Calculated formation energy and mean nearest-neighbour distance for crystals of three elements

Each row is one of 9 crystals of three elements. The columns hold the formation energy and mean nearest-neighbour distance. We calculated them in SevenNet with SevenNet-l3i5.

```
crystal    structure  formation energy (eV/atom)  mean nearest-neighbour distance (Å)
ScVMo2          P2/m                      0.0890                                 2.71
Ta3Mn3Sb2       Pmm2                      0.0392                                 2.62
Ge4Se7S           C2                     −0.2652                                 2.37
Al4As3N         Amm2                     −0.4795                                 2.19
NaBiTe2         R-3m                     −0.5525                                 3.20
Zn5CdO6         P3m1                     −1.3431                                 2.01
Zr2Ti3N5        C2/m                     −1.6904                                 2.14
Mg4SO3         Pm-3m                     −2.0964                                 2.25
Y2Hf2O7        Fd-3m                     −3.5587                                 2.13
```

Compare the formation energy with the mean nearest-neighbour distance. On the whole, a higher formation energy comes with a larger mean nearest-neighbour distance. Compare Ta3Mn3Sb2 with NaBiTe2. The formation energy is 0.0392 eV/atom for Ta3Mn3Sb2 and −0.5525 eV/atom for NaBiTe2. By the tendency, you would expect the opposite of what we find: the mean nearest-neighbour distance of Ta3Mn3Sb2 is smaller, 2.62 Å against 3.20 Å. Also look at Zn5CdO6 and Mg4SO3. With −1.3431 eV/atom, Zn5CdO6 has a higher formation energy than Mg4SO3, which has −2.0964 eV/atom. The mean nearest-neighbour distance does not follow. It is 2.01 Å for Zn5CdO6 and 2.25 Å for Mg4SO3. So the mean nearest-neighbour distance of Zn5CdO6 is smaller. The largest mean nearest-neighbour distance belongs to NaBiTe2 (3.20 Å). The smallest mean nearest-neighbour distance belongs to Zn5CdO6 (2.01 Å).